**Calculated mean nearest-neighbour distance, density and density of states near the Fermi level: crystals that contain carbon**

In tblite 0.8.0, we ran GFN1-xTB calculations on 12 crystals that contain carbon. The table holds the resulting mean nearest-neighbour distance, density and density of states near the Fermi level. The mean atomic mass in the table is not a result of the calculations. It follows directly from the chemical formula.

```
crystal     structure  mean nearest-neighbour distance (Å)  density (g/cm³)  mean atomic mass (u)  DOS within 0.2 eV of the Fermi level (states/eV per atom)
TaSi4Ge4C        Imm2                                 2.29            4.992                    60                                                       0.56
TaSi3C4            Cm                                 1.81            5.770                    39                                                       0.54
GeC         rock salt                                 2.20            6.606                    42                                                       0.47
AgC6           P6/mmm                                 1.69            3.205                    26                                                       0.37
Si3GeC4            Pm                                 1.81            2.829                    26                                                       0.35
GeC         NiAs type                                 2.23            6.322                    42                                                       0.30
Ge4C             Imma                                 2.30            5.163                    61                                                       0.27
Si3Ge3SnC          Pm                                 2.23            4.445                    54                                                       0.26
Si3Ge2PbC2       Pmm2                                 2.10            5.094                    58                                                       0.25
CuC6           P6/mmm                                 1.58            3.431                    19                                                       0.22
Ge7C             P3m1                                 2.33            5.025                    65                                                       0.12
Si3Ge2C          Imm2                                 2.13            3.668                    40                                                       0.05
```

Of all crystals in the table, Ge7C has the largest mean nearest-neighbour distance (2.33 Å), and CuC6 has the smallest mean nearest-neighbour distance (1.58 Å). If you compare the mean atomic mass and the mean nearest-neighbour distance column, you will see that a higher mean atomic mass mostly goes with a larger mean nearest-neighbour distance. Si3Ge2PbC2 and GeC (NiAs type) go against this tendency. The mean atomic mass is 58 u for Si3Ge2PbC2 and 42 u for GeC (NiAs type), so it is higher for Si3Ge2PbC2, but the mean nearest-neighbour distance of Si3Ge2PbC2 is smaller: 2.10 Å compared with 2.23 Å.